Crystals that contain silicon, calculated densities of states near the Fermi level

The table holds densities of states near the Fermi level for 12 crystals that contain silicon. The values come from PW91 calculations run in VASP. The crystal structures were relaxed beforehand with PBEsol. Mean atomic mass comes from the formula alone, not from the calculations.

| crystal | structure | mean atomic mass (u) | DOS within 0.2 eV of the Fermi level (states/eV per atom) |
|---|---|---|---|
| VPdSi | P4/nmm | 62 | 0.99 |
| CoNi3Si2Ge2 | Pm | 55 | 0.30 |
| Mo2Si2CN | Cmmm | 46 | 0.55 |
| Si3Ge2SnC2 | Cm | 47 | 0.10 |
| SiGeSn2 | R3m | 85 | 0.18 |
| Si3C | Pmn2_1 | 24 | 0.12 |
| ZrTiSi2 | Pmc2_1 | 49 | 0.29 |
| SiPbAs2 | R3m | 96 | 0.46 |
| HfCoNiSi2 | I-4m2 | 70 | 0.74 |
| TiNiSi2 | Pmmn | 41 | 0.34 |
| Pt2SiGe | Pmn2_1 | 123 | 0.24 |
| ZrVSiGe | Pmm2 | 61 | 0.85 |

The highest density of states near the Fermi level in the table belongs to VPdSi (0.99 states/eV per atom), the lowest to Si3Ge2SnC2 (0.10 states/eV per atom). In this table, mean atomic mass and density of states near the Fermi level show no clear relation.